### Results for elastic constant C44 and elastic constant C12 of crystals that contain tin

Calculated values of the elastic constant C44 and elastic constant C12 are given below for 16 crystals that contain tin. They were obtained with MACE-MPA-0, using MACE.

```
crystal         structure  C44 (GPa)  C12 (GPa)
AuPdPtSn            F-43m         51        157
InNi6Sn            P4/mmm         98        128
BaTi2SnO6           Fm-3m        102        119
Zr5SnN8              R-3m         42        119
Ag2Pd7Sn3            P3m1         14        111
TiSnPb2O6          P4/mmm         80        109
Hf2CoAuSn2            R3m         58        102
CoCu2Pd3Sn6         P-3m1         44         84
Cu3AuSn4            P-3m1         29         68
GeSnPb7C7            P3m1          5         62
Si20Sn3C             P3m1         33         52
FeSn2              P4/mmm         15         40
Si2GeSn2              R3m         18         38
LiInSn       half-Heusler         11         26
SnPb4Te2Se3           R3m         31         24
SnTe            rock salt         12          8
```

The highest elastic constant C44 in the table is found for BaTi2SnO6 (102 GPa), and the lowest elastic constant C44 for GeSnPb7C7 (5 GPa). Crystals with a higher elastic constant C12 tend to have a higher elastic constant C44 as well.

The tendency does not hold for Ag2Pd7Sn3 and Si20Sn3C. Here Ag2Pd7Sn3 has the higher elastic constant C12 (111 GPa, against 52 GPa for Si20Sn3C), but its elastic constant C44, 14 GPa, is lower than the 33 GPa found for Si20Sn3C. Although Ag2Pd7Sn3 and TiSnPb2O6 hardly differ in the elastic constant C12, at 111 GPa and 109 GPa, a clear difference is seen in the elastic constant C44, at 14 GPa and 80 GPa.